For 11 crystals of space group C2/m, we compute the density and mean nearest-neighbour distance with PBEsol, using VASP, and collect the results in the table below. We do not calculate the mean atomic mass. We take it from the formula of each crystal.

```
crystal    mean atomic mass (u)  density (g/cm³)  mean nearest-neighbour distance (Å)
PdBi2                    174.79           11.698                                2.837
CsBa                     135.12            2.929                                4.481
InSn                     116.76            7.427                                3.299
Zr2HfN3                   67.16            9.572                                2.245
ZrNbN2                    53.04            7.957                                2.212
ScAlSb2O6                 41.15            5.500                                1.953
ZnNi4O5                   38.01            6.987                                2.060
CdSiO3                    37.70            5.816                                1.816
AlCo2CuO4                 34.05            5.732                                1.875
Si7Ge                     33.65            2.573                                2.458
MnH4Cl2O2                 17.99            2.363                                1.366
```

The density ranges from 2.363 g/cm³ for MnH4Cl2O2 up to 11.698 g/cm³ for PdBi2. The density and the mean atomic mass mostly rise together: a higher density usually comes with a higher mean atomic mass. The trend breaks for ZnNi4O5 and CsBa. Although the density of ZnNi4O5 is higher (6.987 g/cm³, compared with 2.929 g/cm³ for CsBa), the mean atomic mass of ZnNi4O5 is lower (38.01 u, compared with 135.12 u). The atoms of CsBa are heavier, yet CsBa is less dense than ZnNi4O5. The reason is that they take up more room, 76.614 Å³ per atom against 9.034 Å³. Since density is the mean atomic mass divided by the volume per atom, the extra volume outweighs the extra mass. We find a further exception in CdSiO3 and ScAlSb2O6. Although CdSiO3 has the higher density (5.816 g/cm³ for CdSiO3, 5.500 g/cm³ for ScAlSb2O6), its mean atomic mass of 37.70 u is lower than the 41.15 u of ScAlSb2O6. The volume per atom explains the result. It is 12.422 Å³ for ScAlSb2O6 and 10.764 Å³ for CdSiO3. Density is mean atomic mass divided by this volume, so the roomier structure of ScAlSb2O6 makes it the less dense crystal despite its heavier atoms.